### Calculated volume per atom, effective hole mass and band gap of crystals that contain gallium

The table holds calculated volume per atom, effective hole mass and band gap of 11 crystals that contain gallium. Method: r2SCAN. Program: VASP. The mean atomic mass follows directly from the formula. It was not calculated.

| crystal | structure | volume per atom (Å³) | mean atomic mass (u) | hole mass (mₑ) | band gap (eV) |
|---|---|---|---|---|---|
| AlGa5Sb6 | C222 | 29.0 | 92 | 0.083 | 0.6 |
| AlGaIn6Se8 | Amm2 | 28.3 | 89 | 0.439 | 0.6 |
| GaInAsP | Pmm2 | 24.2 | 73 | 0.131 | 0.7 |
| AlGa7In4As6P6 | P1 | 23.3 | 67 | 0.203 | 0.8 |
| Ga3Os | P4_2/mnm | 17.8 | 100 | 0.392 | 0.9 |
| Ga2AsP | R3m | 21.5 | 61 | 0.175 | 1.4 |
| Al2Ga4As3P3 | Pm | 21.5 | 54 | 0.213 | 1.5 |
| Sc3Al3GaIn4BN12 | P3 | 12.6 | 38 | 0.764 | 1.7 |
| Al6GaAs6P | Cm | 22.5 | 51 | 0.267 | 1.8 |
| NbGaO4 | P2_1/c | 10.0 | 38 | 1.574 | 2.3 |
| Al2GaN3 | Immm | 8.6 | 28 | 0.718 | 3.4 |

Sorted by volume per atom, the crystals show a mostly falling band gap. A crystal with a larger volume per atom usually has a smaller band gap. Al6GaAs6P does not follow this. Its volume per atom is larger than that of Ga3Os, 22.5 Å³ against 17.8 Å³. Yet its band gap is larger: 1.8 eV against 0.9 eV. AlGa5Sb6 has the largest volume per atom in the table, 29.0 Å³. The smallest volume per atom belongs to Al2GaN3, with 8.6 Å³.

The calculations say nothing about whether each crystal can be made. Some of them exist only on paper.